Band gaps of crystals of two elements

The table below lists the band gaps of 8 crystals of two elements, as calculated with DD-PBE0 in VASP 6.6.1. These calculations start from structures that had already been relaxed with r2SCAN+D3(BJ). It should be kept in mind that the mean atomic mass is determined by the formula, not by the calculations.

| crystal | band gap (eV) | mean atomic mass (u) |
|---|---|---|
| SO2 (Aea2) | 6.3 | 21.35 |
| SeO2 (Aea2) | 3.2 | 36.99 |
| GeS2 (P3_121) | 2.9 | 45.58 |
| GaS (P6_3/mmc) | 2.6 | 50.89 |
| GaS (R3m) | 2.5 | 50.89 |
| GaSe (R3m) | 1.7 | 74.35 |
| WSe2 (P6_3/mmc) | 1.3 | 113.93 |
| GeS2 (CdI2 type) | 1.3 | 45.58 |

In general, the mean atomic mass decreases as the band gap increases, although the correspondence is not strict. GaS (P6_3/mmc) departs from this tendency. Its band gap is larger than that of GeS2 (CdI2 type) (2.6 eV against 1.3 eV), yet its mean atomic mass is higher (50.89 u against 45.58 u).